**Table of band gap, lattice parameter c, lattice parameter b and volume per atom for crystals of space group Fmm2 that contain chlorine**

Below you find the band gap, lattice parameter c, lattice parameter b and volume per atom for 8 crystals of space group Fmm2 that contain chlorine. The numbers are calculated values. We used PBE in GPAW 26.7.0.

```
crystal       band gap (eV)  c (Å)   b (Å)  volume per atom (Å³)
Cu3AsP2Cl2              0.0  12.35   8.060                20.786
Na3VAs2Cl2              0.5  12.05   9.324                29.602
Cs2SnI3Cl3              0.8  11.69  11.494                42.359
K2Au2I3Cl3              0.5  11.61  11.496                38.022
Rb2Au2I3Cl3             0.6  11.41  11.603                37.758
K2ReI3Cl3               0.8  11.10  11.220                35.833
Cs2Au2Br3Cl3            0.9  10.89  11.693                35.133
K2WBr3Cl3               0.0  10.33  10.477                30.111
```

Crystals with a larger volume per atom tend to have a larger lattice parameter b as well. Cs2SnI3Cl3 and Cs2Au2Br3Cl3 break the pattern. Cs2SnI3Cl3 has the larger volume per atom, at 42.359 Å³ against 35.133 Å³. Its lattice parameter b, 11.494 Å, is smaller than the 11.693 Å of Cs2Au2Br3Cl3. Cs2SnI3Cl3 has the largest volume per atom in the table, at 42.359 Å³. Cu3AsP2Cl2 has the smallest volume per atom, at 20.786 Å³.